Calculated lattice parameter c and elastic constant C12 of crystals of space group R-3

For 8 crystals of space group R-3, the lattice parameter c and elastic constant C12 were calculated in CP2K 2026.2 with PBEsol. The results are tabulated here.

| crystal | c (Å) | C12 (GPa) |
|---|---|---|
| CdSnO3 | 14.98 | 122.43 |
| Al3GaO6 | 13.95 | 113.76 |
| CaSnO3 | 15.33 | 108.70 |
| Al3InO6 | 15.33 | 96.69 |
| CaHgC2O6 | 16.75 | 91.56 |
| AlGaS3 | 16.48 | 76.57 |
| AlGaSe3 | 17.52 | 61.76 |
| PdSnBr6 | 18.66 | 16.84 |

- For CdSnO3 the elastic constant C12 is 122.43 GPa, the highest elastic constant C12 listed. For PdSnBr6 it is 16.84 GPa, the lowest elastic constant C12 listed.
- A higher elastic constant C12 mostly goes with a smaller lattice parameter c in this table.
- One case against the trend: for CdSnO3 the elastic constant C12 is 122.43 GPa and the lattice parameter c is 14.98 Å, for Al3GaO6 the elastic constant C12 is 113.76 GPa and the lattice parameter c is 13.95 Å. The higher elastic constant C12 here comes with the larger lattice parameter c.
- Of the listed crystals, 5 contain oxygen. Their mean elastic constant C12 is 106.63 GPa, against 51.72 GPa for the remainder.